The table below lists the mean nearest-neighbour distance and ionisation energy of 6 sheets that contain sulfur, calculated with revPBE+D3(BJ) in CP2K.

```
crystal            form  mean nearest-neighbour distance (Å)  ionisation energy (eV)
SnS2       single layer                                2.595                     7.0
InS        single layer                                2.538                     6.4
Bi2S3      single layer                                2.781                     6.3
GeSnSe2S2      2 layers                                2.528                     5.9
Bi4Te3S3   single layer                                2.871                     5.7
Sb2S3      single layer                                2.539                     5.7
```

Sorting by mean nearest-neighbour distance does not bring the ionisation energy into any recognisable order.